Computed values for crystals that contain copper: refractive index at 589 nm and extinction coefficient at 193 nm

This table collects the calculated refractive index at 589 nm and extinction coefficient at 193 nm of 8 crystals that contain copper. All values come from r2SCAN calculations carried out in VASP. The geometries were taken from an earlier relaxation with PBEsol.

\begin{tabular}{lrr}
\hline
crystal & refractive index at 589 nm & extinction coefficient at 193 nm \\
\hline
ZrZnCu2Se4 (I-42m) & 4.053 & 1.51 \\
ZrZnCuAgSe4 (I-4) & 3.814 & 1.40 \\
Cu2HgSnTe4 (I-4) & 3.414 & 2.12 \\
TiAlCu6 (Pmm2) & 3.380 & 2.10 \\
CuInS2 (I-42d) & 3.176 & 1.78 \\
Cu2HgSnSe4 (I-4) & 3.035 & 1.74 \\
Cu2HgSnS4 (I-4) & 2.852 & 1.53 \\
CuAg (P4/mmm) & 0.555 & 1.37 \\
\hline
\end{tabular}

In this table the refractive index at 589 nm and the extinction coefficient at 193 nm show no clear relation.